A table of distance to the site's neighbours and change in volume per atom for point defects in crystals that contain lanthanum

Each row is one of 6 point defects in crystals that contain lanthanum, and the columns give its distance to the site's neighbours and change in volume per atom as calculated with WC using SIESTA.

| crystal | crystal structure | defect | mean distance to neighbours (Å) | change in volume (%) |
|---|---|---|---|---|
| LaYNb2O8 | C2 | Ti-doped, cell of 24 atoms | 1.87 | -0.85 |
| LiLaSO | P4/nmm | 25% Hf | 2.07 | -5.53 |
| La2H5 | I4_1/amd | 10% F | 2.62 | -0.07 |
| La3Si2N3O4 | Immm | 12.5% F | 2.64 | 1.49 |
| La2PN | R-3m | Ca-doped, cell of 28 atoms | 2.87 | -0.57 |
| LaInPt | P-62m | 11.1% Pb | 3.25 | 0.54 |

Crystals with a larger change in volume per atom mostly have a larger distance to the site's neighbours as well. One pair that goes against it is Ti-doped LaYNb2O8 (change in volume per atom -0.85 %, distance to the site's neighbours 1.87 Å) and LiLaSO with 25% Hf (change in volume per atom -5.53 %, distance to the site's neighbours 2.07 Å). Ti-doped LaYNb2O8 has the larger change in volume per atom, yet its distance to the site's neighbours is smaller. The largest change in volume per atom in the table belongs to La3Si2N3O4 with 12.5% F (1.49 %), the smallest to LiLaSO with 25% Hf (-5.53 %).